The ionisation energy and minimum direct gap shown here for 6 sheets that contain molybdenum were obtained by calculation, with PBE as the method and GPAW as the program. The structures used here were not relaxed with the same method. They had been relaxed earlier with rev-vdW-DF2.

\begin{tabular}{lrrr}
\hline
crystal & form & ionisation energy (eV) & minimum direct gap (eV) \\
\hline
MoSe2 & 3 layers & 5.06 & 1.433 \\
WMoTe4 & 2 layers & 4.73 & 1.017 \\
MoS2 & 2 layers & 5.52 & 1.693 \\
MoTe2 & 4 layers & 4.74 & 1.009 \\
MoO3 & single layer & 8.45 & 2.495 \\
WMoO6 & 2 layers & 8.13 & 2.073 \\
\hline
\end{tabular}

The minimum direct gap spans from 1.009 eV for MoTe2 up to 2.495 eV for MoO3. The minimum direct gap and the ionisation energy tend to move together. A larger minimum direct gap usually comes with a higher ionisation energy, but not in every case. One exception is WMoTe4 compared with MoTe2. Although the minimum direct gap of WMoTe4 is larger, at 1.017 eV against 1.009 eV, its ionisation energy of 4.73 eV is lower than the 4.74 eV of MoTe2.